**A table of minimum optical phonon frequency, formation energy and c-axis lattice thermal conductivity at 300 K for crystals that contain nitrogen**

This table summarizes minimum optical phonon frequency, formation energy and c-axis lattice thermal conductivity at 300 K of 7 crystals that contain nitrogen, as computed at the PBEsol level with VASP. Mean atomic masses follow directly from the chemical formulae and were not computed.

| crystal | structure | min. optical phonon at Γ (cm⁻¹) | mean atomic mass (u) | formation energy (eV/atom) | c-axis lattice thermal conductivity at 300 K (W/(m K)) |
|---|---|---|---|---|---|
| GaInN2 | R-3m | 127.1 | 53 | 0.03 | 5.35 |
| Al2GaInN4 | I-42m | 173.3 | 37 | -0.88 | 60.07 |
| YScIn2N4 | R3m | 88.7 | 52 | -0.90 | 4.90 |
| YAl2GaN4 | P-42m | 169.4 | 34 | -1.13 | 30.96 |
| Sc3AlInN5 | R3m | 102.3 | 35 | -1.43 | 7.15 |
| Sc3AlN4 | R-3m | 150.9 | 27 | -1.87 | 19.19 |
| Hf2N2O | I4/mmm | 170.7 | 80 | -2.34 | 17.47 |

A higher minimum optical phonon frequency mostly goes with a higher c-axis lattice thermal conductivity at 300 K, though not in every case. This does not hold for GaInN2 and Sc3AlInN5: GaInN2 has the higher minimum optical phonon frequency (127.1 cm⁻¹ against 102.3 cm⁻¹), but its c-axis lattice thermal conductivity at 300 K is lower (5.35 W/(m K) against 7.15 W/(m K)).